Effective electron mass, effective hole mass and band gap for a set of crystals of space group P3m1

Below are 7 crystals of space group P3m1. Their effective electron mass, effective hole mass and band gap come from revPBE calculations run in VASP 6.6.1. All structures used here come from an earlier relaxation with PBE.

| crystal | electron mass (mₑ) | hole mass (mₑ) | band gap (eV) |
|---|---|---|---|
| SiGe3O8 | 0.382 | 2.15 | 2.94 |
| Al3Ga2BN6 | 0.321 | 0.78 | 2.85 |
| Sc2Al3BN6 | 2.015 | 1.56 | 2.53 |
| SiC3O8 | 0.787 | 1.48 | 2.13 |
| Y2Al3BN6 | 0.347 | 1.12 | 2.00 |
| SiSn3O8 | 0.359 | 3.08 | 1.83 |
| AlIn2As2P | 0.042 | 0.10 | 0.44 |

The effective electron mass and the effective hole mass tend to go together. A larger effective electron mass usually comes with a larger effective hole mass. Sc2Al3BN6 and SiSn3O8 go the other way. Although the effective electron mass of Sc2Al3BN6 is larger (2.015 mₑ versus 0.359 mₑ), its effective hole mass of 1.56 mₑ is smaller than the 3.08 mₑ found for SiSn3O8. The effective electron mass is largest for Sc2Al3BN6 (2.015 mₑ) and smallest for AlIn2As2P (0.042 mₑ). With revPBE, calculated band gaps tend to come out smaller than measured values.